**Point defects in crystals that contain carbon: maximum gap near the Fermi level and distance to the site's neighbours**

Below are the maximum gap near the Fermi level and distance to the site's neighbours for 7 point defects in crystals that contain carbon, calculated with r2SCAN as implemented in the unnamed plane-wave code.

```
crystal       crystal structure                      defect  max. gap near the Fermi level (eV)  mean distance to neighbours (Å)
LiH3C3N3ClO3                R3m   S-doped, cell of 56 atoms                                 2.9                            2.092
AgCSN                      Pnnm  Te-doped, cell of 32 atoms                                 2.5                            2.032
Si4GeC5                     R3m  Sb-doped, cell of 40 atoms                                 1.9                            2.070
SiC                      P6_3mc   N-doped, cell of 48 atoms                                 1.7                            1.917
HfSi4C5                     I-4   B-doped, cell of 40 atoms                                 1.6                            2.019
GeC                    wurtzite  Co-doped, cell of 48 atoms                                 1.0                            1.925
Si4GeSnC4                   I-4  Pb-doped, cell of 40 atoms                                 1.0                            2.429
```

The mean maximum gap near the Fermi level is 1.3 eV over the 3 crystals that contain germanium and 2.2 eV over the others. There is no obvious connection between the maximum gap near the Fermi level and the distance to the site's neighbours across these crystals.